The table below lists the maximum zone-centre phonon frequency without LO shift, mean nearest-neighbour distance and minimum optical phonon frequency of 8 crystals of four elements, all calculated with HSE06 in the unnamed code.

<table>
<tr><th>crystal</th><th>max. phonon at Γ, no LO shift (cm⁻¹)</th><th>mean nearest-neighbour distance (Å)</th><th>min. optical phonon at Γ (cm⁻¹)</th></tr>
<tr><td>BaAuSi2Ge (I4mm)</td><td>308.80</td><td>2.72</td><td>92</td></tr>
<tr><td>SrCuAuGe2 (I-4m2)</td><td>222.14</td><td>2.70</td><td>40</td></tr>
<tr><td>Al2CuAsTe2 (I-4m2)</td><td>374.11</td><td>2.53</td><td>57</td></tr>
<tr><td>NiAuPdSn (P3m1)</td><td>255.41</td><td>2.52</td><td>88</td></tr>
<tr><td>SiSnPb2P4 (I-4)</td><td>476.46</td><td>2.45</td><td>34</td></tr>
<tr><td>Li2Al2SeS3 (C2)</td><td>437.50</td><td>2.32</td><td>110</td></tr>
<tr><td>Al2Au2SeS3 (C2)</td><td>435.87</td><td>2.32</td><td>−30</td></tr>
<tr><td>Ba2TaBiO6 (Fm-3m)</td><td>820.56</td><td>2.23</td><td>−130</td></tr>
</table>

The maximum zone-centre phonon frequency without LO shift and the mean nearest-neighbour distance tend to move in opposite directions here. Where the maximum zone-centre phonon frequency without LO shift is higher, the mean nearest-neighbour distance is usually smaller. SiSnPb2P4 doesn't fit that tendency. Its maximum zone-centre phonon frequency without LO shift is higher than that of Al2Au2SeS3 (476.46 cm⁻¹ against 435.87 cm⁻¹), yet its mean nearest-neighbour distance is larger (2.45 Å against 2.32 Å). The mean nearest-neighbour distance ranges from 2.23 Å for Ba2TaBiO6 up to 2.72 Å for BaAuSi2Ge. If you see negative values among the phonon frequencies below, read them as imaginary frequencies. They tell you the structure isn't stable as it stands.